**Table of density of states near the Fermi level, change in volume per atom and distance to the site's neighbours for point defects in crystals that contain boron**

The following table covers 12 point defects in crystals that contain boron and gives their density of states near the Fermi level, change in volume per atom and distance to the site's neighbours as calculated with GFN1-xTB in tblite.

| crystal | crystal structure | defect | DOS within 0.4 eV of the Fermi level (states/eV per atom) | change in volume (%) | mean distance to neighbours (Å) |
|---|---|---|---|---|---|
| B7PN6 | I-4m2 | 7.14% Ge | 0.09 | 8.0 | 1.9790 |
| B4AsN3 | P3m1 | 16.7% C | 0.04 | 6.4 | 1.6071 |
| B6AsP2N3 | Cm | Ge-doped, cell of 24 atoms | 0.06 | 2.0 | 1.9915 |
| B3PN2 | P3m1 | Ge-doped, cell of 24 atoms | 0.05 | 1.6 | 1.9673 |
| B3AsN2 | P3m1 | Se-doped, cell of 24 atoms | 0.13 | 1.6 | 1.9798 |
| B5As2N3 | R3m | 16.7% Sn | 0.05 | 1.1 | 2.0957 |
| B7P3N4 | R3m | 25% C | 0.10 | 0.8 | 1.6690 |
| B4AsPN2 | P1 | 25% C | 0.09 | 0.7 | 1.5368 |
| B2PN | P3m1 | S-doped, cell of 48 atoms | 0.06 | 0.6 | 1.9677 |
| B2AsN | C2/m | 12.5% O, +3% biaxial strain in the (010) plane | 0.14 | 0.4 | 1.5774 |
| B5PN4 | R3m | 8.33% C | 0.03 | 0.1 | 1.6043 |
| B4PN3 | Pmm2 | C-doped, cell of 32 atoms | 0.05 | -4.8 | 1.6197 |

The density of states near the Fermi level ranges from 0.03 states/eV per atom for B5PN4 with 8.33% C up to 0.14 states/eV per atom for B2AsN with 12.5% O. In this set the change in volume per atom does not follow the density of states near the Fermi level in any clear way.